Table of volume per atom and minimum direct gap for crystals that contain scandium

optB88-vdW calculations in SIESTA give the volume per atom and minimum direct gap shown below for 6 crystals that contain scandium.

| crystal | structure | volume per atom (Å³) | minimum direct gap (eV) |
|---|---|---|---|
| Sc2Ge2Te5 | P-3m1 | 29.420 | 0.78 |
| Sc2Ge2Se5 | P-3m1 | 24.141 | 1.04 |
| Sc2Ge2S5 | P-3m1 | 21.198 | 1.16 |
| RbScO2 | P6_3/mmc | 16.665 | 0.94 |
| Ba2Sc4ZrHfO12 | Pm | 12.851 | 3.53 |
| Sc4AlN5 | I4/m | 10.976 | 1.21 |

Crystals whose minimum direct gap is larger tend to have a smaller volume per atom. One case against the tendency is Sc2Ge2Se5 versus RbScO2: minimum direct gap 1.04 eV against 0.94 eV, but volume per atom 24.141 Å³ against 16.665 Å³, so the volume per atom of Sc2Ge2Se5 is larger. For the 3 entries that contain germanium, the mean volume per atom comes to 24.920 Å³, compared with 13.497 Å³ for the rest. With 29.420 Å³, Sc2Ge2Te5 tops the table in volume per atom. At the bottom is Sc4AlN5, with 10.976 Å³. The series Sc2Ge2S5 21.198 Å³, Sc2Ge2Se5 24.141 Å³, Sc2Ge2Te5 29.420 Å³ shows a volume per atom that rises at every step down the group.